Crystals of two elements: elastic constant C11, electronic permittivity, static permittivity and heat capacity at 300 K

Recorded below are the elastic constant C11, electronic permittivity, static permittivity and heat capacity at 300 K of 7 crystals of two elements. Every value was calculated with PBE using Quantum ESPRESSO.

```json
[
  {"crystal": "BeTe (zinc blende)", "C11 (GPa)": 97.75, "electronic relative permittivity": 7.48, "static relative permittivity": 8.61, "isobaric heat capacity at 300 K (J/(K·mol of atoms))": 21},
  {"crystal": "CaTe (rock salt)", "C11 (GPa)": 83.31, "electronic relative permittivity": 6.65, "static relative permittivity": 13.17, "isobaric heat capacity at 300 K (J/(K·mol of atoms))": 25},
  {"crystal": "BeSe (zinc blende)", "C11 (GPa)": 127.74, "electronic relative permittivity": 6.01, "static relative permittivity": 7.80, "isobaric heat capacity at 300 K (J/(K·mol of atoms))": 20},
  {"crystal": "BeS (zinc blende)", "C11 (GPa)": 157.67, "electronic relative permittivity": 5.26, "static relative permittivity": 7.28, "isobaric heat capacity at 300 K (J/(K·mol of atoms))": 18},
  {"crystal": "BeS (wurtzite)", "C11 (GPa)": 186.85, "electronic relative permittivity": 5.25, "static relative permittivity": 7.21, "isobaric heat capacity at 300 K (J/(K·mol of atoms))": 18},
  {"crystal": "Li2Se (antifluorite)", "C11 (GPa)": 66.56, "electronic relative permittivity": 4.33, "static relative permittivity": 8.32, "isobaric heat capacity at 300 K (J/(K·mol of atoms))": 23},
  {"crystal": "Na2O (antifluorite)", "C11 (GPa)": 102.46, "electronic relative permittivity": 3.26, "static relative permittivity": 7.61, "isobaric heat capacity at 300 K (J/(K·mol of atoms))": 23}
]
```

Each step down the group gives a higher value of heat capacity at 300 K: BeS (zinc blende) 18 J/(K·mol of atoms), BeSe 20 J/(K·mol of atoms), BeTe 21 J/(K·mol of atoms). On the whole, the elastic constant C11 is lower where the heat capacity at 300 K is higher. A departure from this is found for CaTe and Li2Se. Although the heat capacity at 300 K of CaTe is higher (25 J/(K·mol of atoms) versus 23 J/(K·mol of atoms)), its elastic constant C11 is higher (83.31 GPa versus 66.56 GPa). Averaged over the 4 crystals that contain beryllium, the heat capacity at 300 K is 19 J/(K·mol of atoms), against 24 J/(K·mol of atoms) for the others.